**Computed volume per atom and density for crystals of two elements**

The entries in the table are the volume per atom and density of 11 crystals of two elements, computed with PET-MAD-S 1.6+D3(BJ) in UPET 0.3.1. The mean atomic mass is simply obtained from the formula, whereas the other values come from the calculations.

| crystal | volume per atom (Å³) | density (g/cm³) | mean atomic mass (u) |
|---|---|---|---|
| Sb2S3 (R-3m) | 24.024 | 4.70 | 67.94 |
| MgCl2 (CdI2 type) | 21.959 | 2.40 | 31.74 |
| ZnCl2 (R-3m) | 21.051 | 3.58 | 45.43 |
| RbN3 (P4/mmm) | 19.131 | 2.77 | 31.87 |
| SrO (rock salt) | 17.012 | 5.06 | 51.81 |
| La2O3 (P-3m1) | 16.108 | 6.72 | 65.16 |
| CaF2 (fluorite) | 13.356 | 3.24 | 26.02 |
| NaH (rock salt) | 13.112 | 1.52 | 12.00 |
| GaF3 (R-3c) | 11.237 | 4.68 | 31.68 |
| MgO (P6_3/mmc) | 10.858 | 3.08 | 20.15 |
| AlN (WC type) | 8.519 | 3.99 | 20.49 |

The largest volume per atom in the table belongs to Sb2S3 (24.024 Å³), the smallest to AlN (8.519 Å³). There is a general tendency in the table for the volume per atom to be larger when the mean atomic mass is higher. La2O3 and MgCl2 go against this trend. La2O3 has the higher mean atomic mass of the two (65.16 u against 31.74 u), yet its volume per atom, 16.108 Å³, is smaller than that of MgCl2, 21.959 Å³. Although the mean atomic mass is almost equal for MgCl2 (31.74 u) and GaF3 (31.68 u), the volume per atom differs markedly, 21.959 Å³ against 11.237 Å³.